**Computed density of states near the Fermi level and maximum shift of a host atom across point defects in crystals that contain niobium**

For 14 point defects in crystals that contain niobium we calculated the density of states near the Fermi level and maximum shift of a host atom with PBEsol in Quantum ESPRESSO, and the results are in the table below.

\begin{tabular}{lrrrr}
\hline
crystal & crystal structure & defect & DOS within 0.4 eV of the Fermi level (states/eV per atom) & max. shift of a host atom (Å) \\
\hline
Nb5Te4 & I4/m & C interstitial, cell of 28 atoms & 0.6 & 0.996 \\
HfTi2NbO8 & Pmmm & O vacancy (next to 1 Nb and 2 Ti), cell of 35 atoms & 0.3 & 0.406 \\
TaNbCN & Amm2 & Ta vacancy (site 1 of 3), cell of 23 atoms & 0.4 & 0.155 \\
NbSi2 & P6\_222 & Nb vacancy, cell of 26 atoms & 0.3 & 0.152 \\
TiNb2VN4 & P-3m1 & V vacancy, cell of 31 atoms & 0.5 & 0.116 \\
Ti4Nb3Al9 & P4/mmm & Ti-on-Al antisite (next to 8 Al and 4 Ti), cell of 32 atoms & 0.6 & 0.105 \\
Hf2NbN3 & Immm & N vacancy (site 2 of 2), cell of 29 atoms & 0.4 & 0.102 \\
Nb2CS & P6\_3/mmc & Nb vacancy, cell of 31 atoms & 0.4 & 0.088 \\
TaNbVC3 & P3m1 & Ta-on-Nb antisite, cell of 24 atoms & 0.4 & 0.086 \\
TiNb2AlC2 & P3m1 & Al vacancy (next to 6 Al, 3 Nb and 3 Ti), cell of 47 atoms & 0.4 & 0.084 \\
BaSrZrNbO6 & F-43m & Zr-on-Sr antisite, cell of 40 atoms & 0.3 & 0.060 \\
ZrTaNb2N4 & P-6m2 & Zr-on-Nb antisite, cell of 32 atoms & 0.3 & 0.042 \\
YNbMo4 & F-43m & Nb-on-Y antisite, cell of 24 atoms & 0.7 & 0.032 \\
NbN & WC type & N vacancy, cell of 35 atoms & 0.2 & 0.016 \\
\hline
\end{tabular}

Sorting by maximum shift of a host atom does not bring the density of states near the Fermi level into any recognisable order. Of all crystals in the table, the C interstitial in Nb5Te4 has the largest maximum shift of a host atom (0.996 Å) and the N vacancy in NbN the smallest maximum shift of a host atom (0.016 Å).